## Maximum atomic spin moment and gap between filled and empty levels for point defects in crystals that contain lithium

The table below lists the maximum atomic spin moment and gap between filled and empty levels of 9 point defects in crystals that contain lithium, calculated at the LDA level with VASP 6.6.1. All structures were first relaxed at the PBEsol level.

| crystal | crystal structure | defect | max. spin moment of an atom (μB) | gap between filled and empty levels (eV) |
|---|---|---|---|---|
| LiH2N | I-4 | 12.5% C | 0.388 | 0.803 |
| Li5PS4Cl2 | Amm2 | 6.25% Bi | 0.351 | 0.027 |
| LiCl | Immm | Cd-doped, +1.5% biaxial strain in the (110) plane, cell of 54 atoms | 0.329 | 0.057 |
| LiHS | Pmc2_1 | H vacancy (site 2 of 2), cell of 23 atoms | 0.319 | 0.000 |
| LiNbO3 | R-3 | Pb-doped, cell of 40 atoms | 0.275 | 0.000 |
| Li3AsO4 | Pmn2_1 | F-doped, cell of 32 atoms | 0.248 | 0.408 |
| Li3N | P6/mmm | Li vacancy (6-fold site), cell of 31 atoms | 0.244 | 0.000 |
| LiGaSe2 | Pna2_1 | I-doped, cell of 32 atoms | 0.200 | 0.000 |
| Li2NbSbO6 | R-3 | Li vacancy, cell of 39 atoms | 0.090 | 0.000 |

For maximum atomic spin moment, the extremes are LiH2N with 12.5% C at 0.388 μB and the Li vacancy in Li2NbSbO6 at 0.090 μB, the former being the largest and the latter the smallest in the table. A larger maximum atomic spin moment tends to go with a larger gap between filled and empty levels, although not in every case. Li5PS4Cl2 with 6.25% Bi and F-doped Li3AsO4 are an exception: the maximum atomic spin moment of Li5PS4Cl2 with 6.25% Bi is larger (0.351 μB against 0.248 μB), but its gap between filled and empty levels of 0.027 eV is smaller than that of F-doped Li3AsO4 (0.408 eV). The maximum atomic spin moment hardly differs between F-doped Li3AsO4 and the Li vacancy in Li3N (0.248 μB, 0.244 μB), whereas the gap between filled and empty levels does (0.408 eV, 0.000 eV).